### Table of computed minimum optical phonon frequency, density, maximum zone-centre phonon frequency without LO shift and band gap for crystals of space group P-4m2

We report the minimum optical phonon frequency, density, maximum zone-centre phonon frequency without LO shift and band gap of 12 crystals of space group P-4m2. Every value results from a calculation with PW91 in VASP.

| crystal | min. optical phonon at Γ (cm⁻¹) | density (g/cm³) | max. phonon at Γ, no LO shift (cm⁻¹) | band gap (eV) |
|---|---|---|---|---|
| HfSiC2 | 216 | 7.23 | 735 | 0.00 |
| HgCdTe2 | 24 | 6.45 | 136 | 0.00 |
| HgCdSe2 | 28 | 6.45 | 168 | 0.00 |
| ZnCdO2 | 97 | 6.00 | 476 | 0.00 |
| CdHgS2 | 35 | 5.90 | 264 | 0.20 |
| SiSn2Pb | 34 | 5.80 | 289 | 0.00 |
| ZrGeO4 | −47 | 5.73 | 681 | 0.90 |
| ZnCdTe2 | 41 | 5.49 | 160 | 0.71 |
| GeSn3 | 42 | 5.32 | 197 | 0.00 |
| ZnCdSe2 | 52 | 5.24 | 185 | 0.68 |
| CdZnS2 | 70 | 4.37 | 292 | 1.34 |
| Si7Ge8Sn | 44 | 4.05 | 392 | 0.34 |

The band gap and the density run in opposite directions: where the band gap is larger, the density is usually lower. Compared with GeSn3, CdHgS2 has a larger band gap (0.20 eV against 0.00 eV), yet a higher density (5.90 g/cm³ against 5.32 g/cm³), contrary to the trend. Another exception involves Si7Ge8Sn and ZrGeO4. Here ZrGeO4 shows the larger band gap, 0.90 eV against 0.34 eV, and nevertheless a higher density, 5.73 g/cm³ against 4.05 g/cm³ for Si7Ge8Sn. Averaged over the 3 crystals that contain germanium, the density is 5.03 g/cm³. The other crystals give a mean of 5.88 g/cm³. In this table, a negative frequency denotes an imaginary mode, and an imaginary mode shows that the structure is not stable in this form.